We calculate degree of spin polarisation near the Fermi level and net spin moment per atom for 8 crystals of three elements with LAK, running VASP, and list the results below. Before these calculations, another method, PBEsol, relaxes the crystal structures.

| crystal | degree of spin polarisation (%) | net moment per atom (μB) |
|---|---|---|
| GdScIn (P6_3/mmc) | 87 | 2.67 |
| Fe2NiPt (Pmmm) | 55 | 1.76 |
| Co2NiRu (P3m1) | 30 | 1.33 |
| Mn3Zn4Au (Cmmm) | 38 | 1.33 |
| Mn3Zn4Cu (Cmmm) | 39 | 1.31 |
| MnFeB2 (P2_1/m) | 3 | 1.09 |
| HfFe2W (P4/mmm) | 15 | 0.64 |
| CrGaP (P-62m) | 4 | 0.56 |

The degree of spin polarisation near the Fermi level and the net spin moment per atom tend to rise together here: a higher degree of spin polarisation near the Fermi level usually comes with a larger net spin moment per atom. Mn3Zn4Cu and Co2NiRu do not fit the tendency. With the higher degree of spin polarisation near the Fermi level (39 % against 30 %), Mn3Zn4Cu still has the smaller net spin moment per atom (1.31 μB against 1.33 μB). Among these crystals, GdScIn shows the largest net spin moment per atom (2.67 μB), while CrGaP shows the smallest (0.56 μB).